In this experiment 16 phosphorus-doped crystals were calculated with PBE+D3(BJ) in VASP, and their substitution energy, change in volume per atom and distance to the site's neighbours are set out below.

```
crystal	crystal structure	defect	substitution energy (eV)	change in volume (%)	mean distance to neighbours (Å)
VWSe2S2	P-6m2	P-doped, cell of 24 atoms	1.3	-1.200	2.33
VSeS	P6_3mc	P-doped, cell of 24 atoms	1.4	-0.624	2.34
VS2	CdI2 type	P-doped, cell of 27 atoms	1.3	-1.582	2.37
Mo2Se3S	P3m1	P-doped, cell of 36 atoms	1.6	-0.524	2.42
VMoS4	P-6m2	P-doped, cell of 24 atoms	1.8	-1.118	2.42
TaMoSe2S2	R3m	P-doped, cell of 24 atoms	1.2	-1.279	2.44
Ti2CO2	I-4m2	P-doped, cell of 25 atoms	-1.4	-0.199	2.50
Ta2CS2	R-3m	P-doped, cell of 35 atoms	1.7	-0.468	2.51
HfSe2	CdI2 type	P-doped, −0.75% biaxial strain in the (0001) plane, cell of 27 atoms	1.8	-1.393	2.53
ScSbTe2Se	R3m	P-doped, cell of 35 atoms	1.3	-2.065	2.54
ZrHfS4	P-3m1	P-doped, +1.5% biaxial strain in the (0001) plane, cell of 24 atoms	2.8	-1.358	2.57
HfSn2SeS5	P3m1	P-doped, cell of 36 atoms	1.7	-0.602	2.62
BiSbTe2S	R3m	P-doped, cell of 35 atoms	1.5	-0.841	2.88
Sb2Te3	R-3m	P-doped, cell of 35 atoms	0.9	-2.308	2.89
BiSbTe2Se	R3m	P-doped, cell of 35 atoms	1.4	-1.211	2.91
Sb3TeSe2	P-3m1	P-doped, cell of 48 atoms	0.9	-1.253	2.95
```

Ordering the crystals by change in volume per atom does not bring the distance to the site's neighbours into any recognisable order. Of the crystals in the table, P-doped Sb3TeSe2 has the largest distance to the site's neighbours, at 2.95 Å, and P-doped VWSe2S2 the smallest, at 2.33 Å.

The defects are neutral, and their energies refer to atoms exchanged with the pure elements.